**Calculated lattice parameter c, longitudinal speed of sound and shear modulus of crystals with the wurtzite structure**

Calculated with PBEsol in the unnamed code, the lattice parameter c, longitudinal speed of sound and shear modulus of 10 crystals with the wurtzite structure are collected in the table below.

| crystal | c (Å) | longitudinal speed of sound (km/s) | shear modulus (GPa) |
|---|---|---|---|
| CdTe | 7.52 | 3.2 | 13.7 |
| HgSe | 7.09 | 2.9 | 14.0 |
| CdSe | 7.02 | 3.6 | 15.0 |
| CdO | 5.66 | 4.3 | 16.1 |
| ZnSe | 6.53 | 4.4 | 28.1 |
| PaN | 6.52 | 4.2 | 42.8 |
| AlP | 6.34 | 7.9 | 44.0 |
| WN | 6.40 | 5.4 | 75.0 |
| AlN | 4.98 | 10.5 | 119.0 |
| GeC | 5.30 | 8.1 | 153.5 |

As a general tendency, a higher longitudinal speed of sound goes with a higher shear modulus in this table. Against the tendency, CdTe shows a higher longitudinal speed of sound than HgSe (3.2 km/s vs. 2.9 km/s), while its shear modulus is lower (13.7 GPa vs. 14.0 GPa).